## Crystals that contain gallium: density, formation energy and shear modulus

Using PET-OMAD-S in UPET 0.3.1, the density, formation energy and shear modulus were calculated for 9 crystals that contain gallium, and these values make up the table below.

```
crystal            density (g/cm³)  formation energy (eV/atom)  shear modulus (GPa)
Ga3In2Sb3N8 (Pm)             6.404                       0.092                 29.5
Sc5GaAs6 (P4/mmm)            5.185                      -1.147                 42.4
AlGaSbP (I-4m2)              4.274                      -0.241                 33.4
Sc2Al2GaInN6 (C2)            5.588                      -1.055                120.0
Ga4Sb3P (P-43m)              5.356                      -0.156                 30.0
GaAuBi2 (P4/mmm)            11.919                       0.077                  8.2
TaGaC2 (P3m1)                8.522                       0.367                 50.6
AlGaInSb3 (Imm2)             5.208                      -0.096                 23.7
AlGaS3 (R3c)                 3.656                      -0.829                 41.4
```

The formation energy ranges from -1.147 eV/atom for Sc5GaAs6, which has the lowest formation energy, up to 0.367 eV/atom for TaGaC2, which has the highest formation energy. The formation energy and the density appear to be linked, since a higher formation energy generally comes with a higher density in this set. One exception can be seen when comparing AlGaSbP with Sc2Al2GaInN6. Although AlGaSbP has the higher formation energy (-0.241 eV/atom against -1.055 eV/atom), its density of 4.274 g/cm³ is lower than that of Sc2Al2GaInN6, which is 5.588 g/cm³.